The following table gives calculated density and volume per atom for 10 crystals that contain tellurium. The calculations used MACE-MPA-0 as implemented in MACE 0.3.16. The mean atomic mass is determined by the formula and is independent of the calculations.

```
crystal,structure,density (g/cm³),volume per atom (Å³),mean atomic mass (u)
ReMoTe2S2,Imm2,7.50,22.21,100.25
SnPb2TeSe2,I4mm,7.23,31.34,136.44
Ni3TeO6,R3,6.18,10.74,39.97
GeTe,Pnma,5.93,28.02,100.11
Ga2Te3,Imm2,5.32,32.61,104.45
Ba2TeO,P3m1,4.30,40.41,104.56
Mg2TeS,P4/mmm,3.85,22.45,52.07
Si2TeS3,C2,2.91,26.60,46.66
KAlTeS,Pmm2,2.87,32.60,56.44
K2TeBrF6,Fm-3m,2.87,23.13,39.97
```

The volume per atom and the mean atomic mass tend to rise together in this table. Si2TeS3 has a larger volume per atom than ReMoTe2S2 (26.60 Å³ against 22.21 Å³), yet its mean atomic mass is lower, at 46.66 u against 100.25 u. Ba2TeO shows the largest volume per atom in the table (40.41 Å³), while Ni3TeO6 shows the smallest volume per atom (10.74 Å³).